Below are the maximum zone-centre phonon frequency without LO shift, elastic constant C44 and shear modulus of 14 crystals of space group Fm-3m. The values come from SevenNet-l3i5 calculations done in SevenNet, not from measurement.

\begin{tabular}{lrrr}
\hline
crystal & max. phonon at Γ, no LO shift (cm⁻¹) & C44 (GPa) & shear modulus (GPa) \\
\hline
Na6Te2ClO8F & 775.68 & 15.3 & 13.92 \\
Sr2CdReO6 & 807.25 & 5.0 & 17.45 \\
Y6Al2N & 351.97 & 26.8 & 19.06 \\
HfTiCl6 & 370.73 & 11.4 & 20.43 \\
HfZnF6 & 654.55 & 17.3 & 29.88 \\
Fe7Cu & 275.45 & 87.8 & 33.40 \\
La2TiZnO6 & 790.92 & 50.6 & 53.66 \\
NaNb2BiO6 & 792.34 & 29.0 & 53.88 \\
Ba2TiPbO6 & 686.78 & 78.8 & 76.77 \\
SrHf2CdO6 & 864.19 & 61.4 & 82.12 \\
Ca2NbAlO6 & 863.81 & 92.0 & 91.56 \\
SrTi2PbO6 & 789.99 & 92.7 & 93.06 \\
CaTi2GeO6 & 889.78 & 83.6 & 95.61 \\
Na2TaNbO6 & 917.09 & 66.6 & 98.21 \\
\hline
\end{tabular}

The elastic constant C44 and the shear modulus broadly follow each other in this table: where one is higher, the other is mostly higher. An example that does not fit is Fe7Cu, whose elastic constant C44 (87.8 GPa) is higher than that of SrHf2CdO6 (61.4 GPa), although its shear modulus (33.40 GPa) is lower than that of SrHf2CdO6 (82.12 GPa).

Ca2NbAlO6 and Na2TaNbO6 are another exception. Ca2NbAlO6 has the higher elastic constant C44 (92.0 GPa against 66.6 GPa), yet its shear modulus is lower than that of Na2TaNbO6 (91.56 GPa against 98.21 GPa). Na2TaNbO6 has the highest shear modulus in the table, 98.21 GPa, and Na6Te2ClO8F the lowest, 13.92 GPa.